This memo covers 15 crystals that contain zinc. Their effective hole mass and band gap were calculated with SIESTA using LDA, and the results are tabulated below. Structural relaxation was carried out separately, with r2SCAN, prior to these calculations.

| crystal | structure | hole mass (mₑ) | band gap (eV) |
|---|---|---|---|
| ZnGeO3 | R3c | 2.6 | 1.724 |
| ZnCdGe2O6 | R3 | 1.9 | 1.230 |
| ZnCO3 | R-3c | 1.7 | 3.707 |
| Ta2Zn4O9 | P-3c1 | 1.4 | 3.038 |
| Zn5CdW2N8 | P1 | 1.4 | 2.374 |
| Zn3WN4 | Pmn2_1 | 1.4 | 2.686 |
| ZnCd2WN4 | Pc | 1.3 | 1.538 |
| Sc2ZnGeO6 | P-6m2 | 1.0 | 0.464 |
| MgZn2O3 | Cm | 0.8 | 1.578 |
| Mg2Zn2SeS3 | P3m1 | 0.4 | 1.881 |
| Zn2Cd2SeS3 | P3m1 | 0.3 | 1.145 |
| Zn4TeSe2S | P3m1 | 0.2 | 0.368 |
| MgZn2Cd2Te5 | R3m | 0.2 | 0.719 |
| Zn5HgTe6 | P3m1 | 0.2 | 0.429 |
| Zn2Cd4Te5Se | Pmm2 | 0.1 | 0.537 |

For band gap, the extremes are ZnCO3 at 3.707 eV and Zn4TeSe2S at 0.368 eV, the former being the largest and the latter the smallest in the table. Crystals whose effective hole mass is larger mostly show a larger band gap as well. Compare ZnGeO3 with Ta2Zn4O9: effective hole mass 2.6 mₑ against 1.4 mₑ, band gap 1.724 eV against 3.038 eV. Here the larger effective hole mass comes with a smaller band gap, contrary to the tendency. Another departure from the trend is seen with ZnCdGe2O6 and Mg2Zn2SeS3. The effective hole mass of ZnCdGe2O6 is larger than that of Mg2Zn2SeS3 (1.9 mₑ against 0.4 mₑ), but the band gap of ZnCdGe2O6 is smaller, at 1.230 eV compared with 1.881 eV. Splitting the table, the 4 crystals that contain tellurium give a mean band gap of 0.513 eV and the others 1.942 eV.